## Results for lead-doped crystals: substitution energy and maximum gap near the Fermi level

I ran r2SCAN calculations in VASP for 14 lead-doped crystals, and the table gives their substitution energy and maximum gap near the Fermi level.

| crystal | crystal structure | defect | substitution energy (eV) | max. gap near the Fermi level (eV) |
|---|---|---|---|---|
| MgO2 | Pa-3 | Pb-doped, cell of 48 atoms | 5.5 | 3.03 |
| Rb2SnBr6 | Fm-3m | Pb-doped, cell of 36 atoms | 1.3 | 2.37 |
| AlGa5N6 | P3m1 | Pb-doped, cell of 48 atoms | 4.9 | 1.62 |
| YScInN3 | P3m1 | Pb-doped, cell of 24 atoms | 2.6 | 0.71 |
| BaF2 | fluorite | Pb-doped, cell of 24 atoms | 4.9 | 6.38 |
| Ga2S3 | Cc | Pb-doped, cell of 30 atoms | 2.2 | 1.31 |
| CdP2 | Pna2_1 | Pb-doped, cell of 24 atoms | 1.8 | 0.72 |
| InF3 | R-3c | Pb-doped, cell of 32 atoms | 2.9 | 2.45 |
| SiO2 | P4_12_12 | Pb-doped, cell of 24 atoms | 7.8 | 3.75 |
| Sr2GeS4 | P2_1/m | Pb-doped, cell of 28 atoms | 3.8 | 2.54 |
| CaP | P-62m | Pb-doped, cell of 36 atoms | 2.6 | 0.21 |
| PtN2 | Pa-3 | Pb-doped, cell of 48 atoms | 2.9 | 1.30 |
| Al5As3P2 | R3m | Pb-doped, cell of 30 atoms | 2.5 | 0.89 |
| Al2O3 | Pbcn | Pb-doped, cell of 40 atoms | 8.6 | 3.01 |

The maximum gap near the Fermi level is largest for Pb-doped BaF2 (6.38 eV) and smallest for Pb-doped CaP (0.21 eV). The maximum gap near the Fermi level and the substitution energy tend to move together in this set: crystals with a larger maximum gap near the Fermi level usually have a higher substitution energy. Pb-doped Rb2SnBr6 does not follow this: its maximum gap near the Fermi level is larger than that of Pb-doped YScInN3 (2.37 eV against 0.71 eV), yet its substitution energy is lower (1.3 eV against 2.6 eV).